For 14 crystals that contain indium, the minimum direct gaps are given in the following table. The values were obtained from calculations with optB86b-vdW in VASP 6.6.1. A different method, PBEsol, had been used to relax the crystal structures before these calculations were made. The mean atomic mass in the table is not a result of the calculations. It follows directly from the formula.

```
crystal,mean atomic mass (u),minimum direct gap (eV)
In2CdO4 (spinel),58.0,1.104
ScInN2 (R3m),46.9,1.389
In3BN4 (Pm),51.4,0.151
GaInO3 (C2/m),46.5,1.491
Ga5InN6 (P3m1),45.6,0.840
GaIn3As2P2 (P-4m2),78.2,0.172
Al2InP3 (P3m1),43.6,1.627
InAlN2 (R3m),42.5,0.887
Y3InN4 (I4/mmm),54.7,0.898
ScInCu2O4 (C2/m),43.9,1.357
InAlSb2 (P-4m2),96.3,0.505
ZnIn2O4 (spinel),51.3,1.361
InP (zinc blende),72.9,0.605
Na3InF6 (Fm-3m),29.8,4.949
```

A higher mean atomic mass mostly goes with a smaller minimum direct gap in this table, but not in every case. An exception to this tendency is formed by ScInN2 and InAlN2. The mean atomic mass of ScInN2 is higher (46.9 u against 42.5 u), yet its minimum direct gap (1.389 eV) is larger than that of InAlN2 (0.887 eV). A second case of this kind is given by In2CdO4 and Ga5InN6. The mean atomic mass is 58.0 u for In2CdO4 and 45.6 u for Ga5InN6, so it is higher for In2CdO4. The minimum direct gap, however, is 1.104 eV for In2CdO4 and 0.840 eV for Ga5InN6, which means that it is larger for In2CdO4.